Density and volume per atom of crystals that contain sodium: calculated values

The density and volume per atom of 9 crystals that contain sodium are given below. These values come from calculations with SevenNet-0 in SevenNet. The calculations do not produce the mean atomic mass. That value is fixed by the composition of each crystal.

```
crystal             density (g/cm³)  volume per atom (Å³)  mean atomic mass (u)
Na3N (P6/mmm)                   1.7                  20.7                 20.74
Na2MnCl4 (Pbam)                 2.5                  23.2                 34.67
CsNaH2O2 (Pm)                   2.7                  19.3                 31.65
KNaNb2O6 (P4/mmm)               4.4                  13.1                 34.39
Na2CoNiO4 (P-3m1)               4.5                  10.5                 28.45
NaLiNi4O6 (P-3m1)               5.2                   9.6                 30.06
NaLaTiNbO6 (F-43m)              5.3                  12.6                 39.87
NaSrHfNbO6 (F-43m)              5.8                  13.6                 47.80
NaTaAgSbO6 (R3)                 7.2                  12.3                 52.96
```

- The volume per atom and the density are roughly opposed here. A larger volume per atom generally comes with a lower density.
- An exception to the trend: NaSrHfNbO6 has a larger volume per atom than Na2CoNiO4 (13.6 Å³ against 10.5 Å³), but a higher density (5.8 g/cm³ against 4.5 g/cm³).
- Here NaSrHfNbO6 has more volume per atom than Na2CoNiO4. One might therefore expect NaSrHfNbO6 to be less dense. But its atoms weigh 47.80 u on average, against 28.45 u for Na2CoNiO4. The extra mass more than offsets the extra volume.
- Next, compare NaTaAgSbO6 with NaLiNi4O6. This comparison also goes against the tendency. The volume per atom is 12.3 Å³ for NaTaAgSbO6 and 9.6 Å³ for NaLiNi4O6, so the volume per atom of NaTaAgSbO6 is larger. The density is 7.2 g/cm³ for NaTaAgSbO6 and 5.2 g/cm³ for NaLiNi4O6. Thus the density of NaTaAgSbO6 is higher than that of NaLiNi4O6.
- NaTaAgSbO6 has the larger volume per atom. Even so, NaTaAgSbO6 is denser than NaLiNi4O6. The reason is that its atoms are heavier on average, 52.96 u against 30.06 u. Density is mean atomic mass divided by volume per atom, and here the mass wins.
- Of all the crystals, Na2MnCl4 has the largest volume per atom, with 23.2 Å³. At the other end stands NaLiNi4O6, with 9.6 Å³.